The following table gives calculated effective electron mass and band gap for 10 crystals that contain magnesium. The calculations used r2SCAN and were carried out in GPAW 26.7.0.

```
crystal,structure,electron mass (mₑ),band gap (eV)
Sr2MgGe2O7,P-42_1m,0.4,4.38
CsMgF3,cubic perovskite,0.4,7.97
Mg2HfTiO6,Fm-3m,0.3,2.00
Mg2CdWSe6,Imm2,0.3,0.43
Mg2TeS,P4/mmm,0.3,1.56
Mg2TiSiO6,R3,2.5,3.92
MgGeN2,P3m1,0.2,0.59
MgGeN2,R-3m,0.4,3.02
Mg2CdHgSeS3,Amm2,0.2,1.62
Sr2MgPb2O7,P-42_1m,0.4,1.83
```

The table shows a positive tendency between band gap and effective electron mass. A larger band gap mostly comes with a larger effective electron mass. Mg2CdHgSeS3 and Mg2CdWSe6 go against this tendency. The band gap of Mg2CdHgSeS3 (1.62 eV) is larger than that of Mg2CdWSe6 (0.43 eV), yet its effective electron mass (0.2 mₑ) is smaller than the effective electron mass of Mg2CdWSe6 (0.3 mₑ).